**Band gaps of crystals that contain nitrogen**

This table contains 9 crystals that contain nitrogen with their band gaps, calculated with PBE in Quantum ESPRESSO. Input structures: relaxed with PBEsol. The mean atomic mass is not a calculated result. It follows from the chemical formula.

\begin{tabular}{lrr}
\hline
crystal & mean atomic mass (u) & band gap (eV) \\
\hline
PbPN3 (Amm2) & 56.0 & 0.34 \\
Ta2Nb2VN5 (Imm2) & 66.9 & 0.00 \\
Y2Sc2AlN5 (Cm) & 36.5 & 0.47 \\
Zr2TiN3 (I4/mmm) & 45.4 & 0.00 \\
SnC5N8 (I-4) & 20.8 & 1.07 \\
ScGaInBN4 (P2/m) & 37.0 & 1.41 \\
Ga2SbN (P3m1) & 68.8 & 0.00 \\
AlBN2 (P-4m2) & 16.5 & 3.08 \\
TaMo2N3 (P-3m1) & 69.1 & 0.00 \\
\hline
\end{tabular}

Mean atomic mass and band gap tend to move in opposite directions across the table. One exception: mean atomic mass is 56.0 u for PbPN3 and 45.4 u for Zr2TiN3, while band gap is 0.34 eV for PbPN3 and 0.00 eV for Zr2TiN3, so the band gap of PbPN3 is larger despite its higher mean atomic mass.